The values in the table are not measured but calculated: volume per atom and density for 8 crystals of space group R3m, obtained with PBE in VASP 6.6.1. The mean atomic mass is not a result of the calculations. It follows directly from the chemical formula.

<table>
<tr><th>crystal</th><th>mean atomic mass (u)</th><th>volume per atom (Å³)</th><th>density (g/cm³)</th></tr>
<tr><td>Si2C3</td><td>18.44</td><td>9.84</td><td>3.11</td></tr>
<tr><td>Mg2Zn3Te5</td><td>88.28</td><td>31.49</td><td>4.65</td></tr>
<tr><td>Ti5Nb2C3N4</td><td>36.94</td><td>10.19</td><td>6.02</td></tr>
<tr><td>Ta3VCrC5</td><td>70.58</td><td>10.34</td><td>11.34</td></tr>
<tr><td>ZrHf4CN4</td><td>87.32</td><td>11.95</td><td>12.13</td></tr>
<tr><td>B5As2P2N</td><td>27.98</td><td>11.53</td><td>4.03</td></tr>
<tr><td>Al2Ga3Sb3P2</td><td>69.04</td><td>26.07</td><td>4.40</td></tr>
<tr><td>Ga3BAs4</td><td>64.96</td><td>21.27</td><td>5.07</td></tr>
</table>

Crystals with a higher mean atomic mass mostly have a larger volume per atom as well. A case that runs against it is Ta3VCrC5, whose mean atomic mass of 70.58 u exceeds the 64.96 u of Ga3BAs4, while its volume per atom of 10.34 Å³ is smaller than the value for Ga3BAs4, 21.27 Å³.

Volumes calculated with PBE are generally slightly larger than measured, and the densities are correspondingly slightly low.